# Computed gap between filled and empty levels and maximum atomic spin moment of iron-doped crystals

The values in the table were obtained from PBE calculations in the unnamed code and cover the gap between filled and empty levels and maximum atomic spin moment of 15 iron-doped crystals.

```
crystal	crystal structure	defect	gap between filled and empty levels (eV)	max. spin moment of an atom (μB)
MnS	R-3m	Fe-doped, cell of 28 atoms	0.0	4.1
Ba2TiSnO6	Fm-3m	Fe-doped, cell of 40 atoms	0.0	3.1
Li2MgMn3O8	R-3m	Fe-doped, cell of 28 atoms	0.0	2.5
Zn2SiGeAs4	I-4	Fe-doped, cell of 32 atoms	0.0	3.0
SrTiO3	cubic perovskite	Fe-doped, cell of 40 atoms	0.0	3.0
MnAl2O4	spinel	Fe-doped, cell of 56 atoms	0.0	3.9
ScInN2	R-3m	Fe-doped, cell of 32 atoms	0.1	3.6
ZrTiS4	Pmmn	Fe-doped, cell of 24 atoms	0.2	2.8
Pt4Se7S	–	Fe-doped, sheet, cell of 24 atoms	0.2	1.8
Cs2MnTe2	C2/c	Fe-doped, cell of 30 atoms	0.2	4.1
Si3GeO8	Immm	Fe-doped, cell of 36 atoms	0.6	1.5
GaAlN2	P3m1	Fe-doped, cell of 32 atoms	0.7	3.4
YScSi2O7	C2	Fe-doped, cell of 33 atoms	0.7	2.7
Al3BN4	Cmc2_1	Fe-doped, cell of 48 atoms	0.8	3.3
Al3Ga2InN6	P1	Fe-doped, cell of 36 atoms	1.1	3.4
```

Among the crystals in the table, 3 contain silicon. Their mean maximum atomic spin moment came to 2.4 μB, while the remaining crystals averaged 3.2 μB. No clear connection between the maximum atomic spin moment and the gap between filled and empty levels was found in this set.